Listed below are 10 crystals that contain hafnium. For each, the effective electron mass and band gap were obtained by calculation with r2SCAN in the unnamed plane-wave code.

```
crystal,structure,electron mass (mₑ),band gap (eV)
HfSe2,P4_2/nmc,0.5,0.50
HfS2,P4_2/nmc,0.5,1.05
Ca2Hf2S3O3,Fmm2,0.5,2.06
BaHfAl2O6,R32,0.6,3.79
Hf3SnO8,Cmmm,0.7,2.71
SrSc2HfO6,P4/mmm,0.7,2.05
HfO2,P4_2/nmc,0.9,5.26
Zr3HfO8,R-3m,0.9,3.92
Hf3TiO8,Cmmm,1.5,2.06
HfO2,Pca2_1,2.0,4.94
```

Crystals with a larger band gap tend to have a larger effective electron mass as well. Of BaHfAl2O6 and Hf3TiO8, it is BaHfAl2O6 that has the larger band gap (3.79 eV, against 2.06 eV for Hf3TiO8). Its effective electron mass, however, is smaller: 0.6 mₑ against 1.5 mₑ. Descending the group in the series HfO2 (P4_2/nmc) 5.26 eV, HfS2 1.05 eV, HfSe2 0.50 eV, the band gap drops from each member to the next.